Crystals that contain zinc: refractive index, elastic constant C11, minimum optical phonon frequency and elastic constant C13

Listed here are 11 crystals that contain zinc with their refractive index, elastic constant C11, minimum optical phonon frequency and elastic constant C13, each obtained from a PBEsol calculation in VASP 6.6.1.

<table>
<tr><th>crystal</th><th>structure</th><th>long-wavelength refractive index</th><th>C11 (GPa)</th><th>min. optical phonon at Γ (cm⁻¹)</th><th>C13 (GPa)</th></tr>
<tr><td>TiZnN2</td><td>I-42d</td><td>2.86</td><td>218.25</td><td>151.28</td><td>149.15</td></tr>
<tr><td>MgZn2BeTe4</td><td>P3m1</td><td>2.76</td><td>76.77</td><td>32.13</td><td>27.45</td></tr>
<tr><td>Mg2ZnCdS4</td><td>R-3m</td><td>2.67</td><td>142.72</td><td>70.51</td><td>52.52</td></tr>
<tr><td>HfZnGa2N4</td><td>I-42m</td><td>2.54</td><td>217.88</td><td>155.60</td><td>144.75</td></tr>
<tr><td>ScZn2PN4</td><td>I-4</td><td>2.48</td><td>228.68</td><td>161.40</td><td>145.66</td></tr>
<tr><td>Mg3Zn2CdSe6</td><td>P31m</td><td>2.45</td><td>78.94</td><td>45.75</td><td>36.74</td></tr>
<tr><td>ZnSnO3</td><td>R-3</td><td>2.20</td><td>293.93</td><td>115.29</td><td>100.11</td></tr>
<tr><td>MgZnO2</td><td>I4_1/amd</td><td>2.05</td><td>275.55</td><td>158.16</td><td>127.98</td></tr>
<tr><td>ZnCdSi2O6</td><td>R3</td><td>2.00</td><td>375.94</td><td>104.17</td><td>55.14</td></tr>
<tr><td>Mg4ZnCdO6</td><td>P-3m1</td><td>1.99</td><td>289.75</td><td>73.11</td><td>88.89</td></tr>
<tr><td>Zn2Al3InO8</td><td>R-3m</td><td>1.94</td><td>308.90</td><td>134.45</td><td>105.77</td></tr>
</table>

In general, the elastic constant C13 is higher where the minimum optical phonon frequency is higher, with some exceptions. Against this trend, MgZnO2 has a higher minimum optical phonon frequency than TiZnN2 (158.16 cm⁻¹ and 151.28 cm⁻¹), but its elastic constant C13 of 127.98 GPa is lower than the 149.15 GPa of TiZnN2. The highest minimum optical phonon frequency in the table belongs to ScZn2PN4, at 161.40 cm⁻¹, and the lowest to MgZn2BeTe4, at 32.13 cm⁻¹. Taking the 3 crystals that contain nitrogen separately, their mean minimum optical phonon frequency is 156.09 cm⁻¹, and that of the others 91.70 cm⁻¹.